Using the unnamed code at the r2SCAN+D3(BJ) level, we obtain the maximum zone-centre phonon frequencies without LO shift of 10 crystals of two elements, listed in the table. The formula fixes the mean atomic mass, so this column is not a calculated result.

```
crystal	max. phonon at Γ, no LO shift (cm⁻¹)	mean atomic mass (u)
HgO (C2/c)	582.2	108.29
As2Se3 (C2/m)	252.1	77.35
GaSe (P6_3/mmc)	310.7	74.35
SnS2 (Fd-3m)	326.5	60.94
ZrO2 (R-3m)	572.6	41.07
NiS2 (CdI2 type)	364.6	40.94
GeO2 (P3_121)	942.7	34.88
AlS (P6_3/mmc)	505.7	29.52
SO2 (Aea2)	1321.5	21.35
HC2 (P2_1/c)	3195.7	8.34
```

The mean atomic mass and the maximum zone-centre phonon frequency without LO shift tend to run in opposite directions: where the mean atomic mass is higher, the maximum zone-centre phonon frequency without LO shift is usually lower. A case that does not fit is the comparison of HgO (mean atomic mass 108.29 u, maximum zone-centre phonon frequency without LO shift 582.2 cm⁻¹) with SnS2 (mean atomic mass 60.94 u, maximum zone-centre phonon frequency without LO shift 326.5 cm⁻¹), where the higher mean atomic mass is accompanied by a higher maximum zone-centre phonon frequency without LO shift.